The table lists the elastic constant C11, shear modulus and minimum optical phonon frequency of 10 crystals that contain indium, all calculated with PET-OMAD-S+D3(BJ) in UPET.

```
crystal     structure  C11 (GPa)  shear modulus (GPa)  min. optical phonon at Γ (cm⁻¹)
Sc3In2N5         R-3m        391               130.18                               98
YInN2            R-3m        329                93.79                              129
Sc2AlInN4        P3m1        233                41.83                               76
Sc5In3N8         P3m1        229                65.67                               74
AlGaInP3         P3m1        133                36.52                               50
AlIn2AsP2        P3m1        116                30.34                               40
In5SbP4           R3m         98                19.80                               18
GaInSb2          P3m1         77                21.60                               26
InCd2AgSe4      I-42m         68                13.51                               30
NaInCd2Se4      I-42m         55                 8.61                               34
```

Crystals with a higher minimum optical phonon frequency mostly have a higher shear modulus as well. Compare NaInCd2Se4 and In5SbP4. The minimum optical phonon frequency of NaInCd2Se4 is higher, 34 cm⁻¹ against 18 cm⁻¹, but its shear modulus is lower: 8.61 GPa against 19.80 GPa. The minimum optical phonon frequency is highest for YInN2 and lowest for In5SbP4: 129 cm⁻¹ against 18 cm⁻¹.